The following table collects density of states near the Fermi level and maximum atomic spin moment for 7 crystals of space group P6_3/mmc. These are calculated values, obtained with PBEsol using SIESTA. The crystal structures were relaxed beforehand with r2SCAN, a different method from the one used for these values. The column with the mean atomic mass is not calculated. Its values follow from the formula of each crystal.

| crystal | DOS within 0.2 eV of the Fermi level (states/eV per atom) | max. spin moment of an atom (μB) | mean atomic mass (u) |
|---|---|---|---|
| Ru2Si | 1.439 | 0.0 | 77 |
| RbCuCl3 | 1.198 | 0.0 | 51 |
| VCu3 | 0.875 | 1.6 | 60 |
| RbFeCl3 | 1.125 | 3.5 | 50 |
| YFeO3 | 0.500 | 3.8 | 39 |
| Fe3Ge | 0.657 | 2.2 | 60 |
| RbCoCl3 | 0.935 | 2.5 | 50 |

There is a tendency in the table for the maximum atomic spin moment to be smaller where the density of states near the Fermi level is higher. RbFeCl3 and VCu3 are one example that goes against this tendency. RbFeCl3 has the higher density of states near the Fermi level (1.125 states/eV per atom against 0.875 states/eV per atom), but its maximum atomic spin moment is larger: 3.5 μB against 1.6 μB. Among the crystals in the table, Ru2Si has the highest density of states near the Fermi level (1.439 states/eV per atom), and YFeO3 has the lowest density of states near the Fermi level (0.500 states/eV per atom).